## Calculated electron affinity, minimum direct gap and mean nearest-neighbour distance of films that contain gallium

Calculations with r2SCAN in the unnamed plane-wave code give the electron affinity, minimum direct gap and mean nearest-neighbour distance of the 18 films that contain gallium listed below.

| crystal | crystal structure | film | electron affinity (eV) | minimum direct gap (eV) | mean nearest-neighbour distance (Å) |
|---|---|---|---|---|---|
| Zn2GaNO2(100) | Cmc2_1 | 14.4 Å | 3.99 | 1.758 | 1.9121 |
| NbGaO4(010) | Cmmm | 13.4 Å | 5.19 | 2.325 | 1.9402 |
| MgGaInO4(11-20) | R3m | 6.7 Å | 3.94 | 2.373 | 1.9436 |
| AlGa3P2N2(010) | Cm | 7.0 Å | 3.61 | 2.024 | 1.9897 |
| Ga2In2AsPN2(11-20) | – | 7 Å, P at the surface | 4.61 | 0.448 | 2.1533 |
| Ga5AsP3N(100) | Imm2 | 7.5 Å | 4.39 | 0.771 | 2.2196 |
| Al2GaP3(11-20) | P3m1 | 3.9 Å | 3.66 | 2.643 | 2.2800 |
| GaAlP2(11-20) | P3m1 | 3.8 Å | 3.71 | 2.529 | 2.2841 |
| AlGa4P5(100) | Imm2 | 7.8 Å | 4.11 | 1.586 | 2.3305 |
| Ga3As2P(100) | Imm2 | 7.9 Å | 3.97 | 1.566 | 2.3688 |
| AlGaInP3(110) | C222_1 | 10.6 Å | 4.24 | 1.274 | 2.3710 |
| GaIn3P4(010) | Cm | 6.1 Å | 4.59 | 1.080 | 2.4432 |
| Ga3Sb2P(010) | Imm2 | 18.7 Å | 4.20 | 0.650 | 2.4607 |
| Ga2In3As3P2(11-20) | R3m | 8.2 Å | 3.83 | 1.503 | 2.4666 |
| Al3Ga3Sb2As4(010) | Cm | 12.5 Å | 4.05 | 1.149 | 2.4827 |
| AlGaIn4As6(010) | Cm | 18.9 Å | 4.17 | 0.902 | 2.5214 |
| Ga3In3Sb2As4(010) | Cm | 19.2 Å | 4.19 | 0.548 | 2.5416 |
| GaIn4Sb5(100) | I-4m2 | 7.0 Å | 4.40 | 0.487 | 2.7843 |

NbGaO4(010) has the largest electron affinity in the table, 5.19 eV, and AlGa3P2N2(010) has the smallest, at 3.61 eV. Crystals with a larger electron affinity mostly have a smaller minimum direct gap.

NbGaO4(010) and AlGaIn4As6(010) go against the tendency. With 5.19 eV against 4.17 eV, the electron affinity of NbGaO4(010) is larger, while its minimum direct gap, 2.325 eV, is larger than that of AlGaIn4As6(010), 0.902 eV. The trend also fails for GaIn3P4(010) relative to Ga3In3Sb2As4(010). Although its electron affinity is larger (4.59 eV versus 4.19 eV), GaIn3P4(010) has a minimum direct gap of 1.080 eV, which is larger than the 0.548 eV of Ga3In3Sb2As4(010). For the electron affinity, the mean is 3.94 eV over the 7 crystals that contain aluminium and 4.30 eV over all others.